Here are the elastic constant C12, volume per atom and elastic constant C13 of 9 elemental crystals, as obtained from CHGNet 0.3.0 calculations with the chgnet package.

```
crystal        C12 (GPa)  volume per atom (Å³)  C13 (GPa)
Al (hcp)           50.70                  16.6      45.50
La (hcp)           27.58                  37.7      14.08
La (P6_3/mmc)      30.24                  37.7      14.02
Ti (hcp)           80.28                  17.4      73.46
Zr (P6/mmm)        88.90                  23.2      80.25
Ru (hcp)          261.38                  14.0     245.22
Si (I4/mmm)        51.03                  21.5      48.25
Co (hcp)           92.39                  10.9      48.81
Ge (I4/mmm)        61.50                  24.9      67.30
```

There is a tendency for the elastic constant C13 to be higher where the elastic constant C12 is higher. Compare Co with Ti: at 92.39 GPa against 80.28 GPa, the elastic constant C12 of Co is higher, while its elastic constant C13 of 48.81 GPa is lower than the 73.46 GPa of Ti. Of all entries, Ru has the highest elastic constant C12 (261.38 GPa), while the elastic constant C12 of La (hcp) is lowest (27.58 GPa).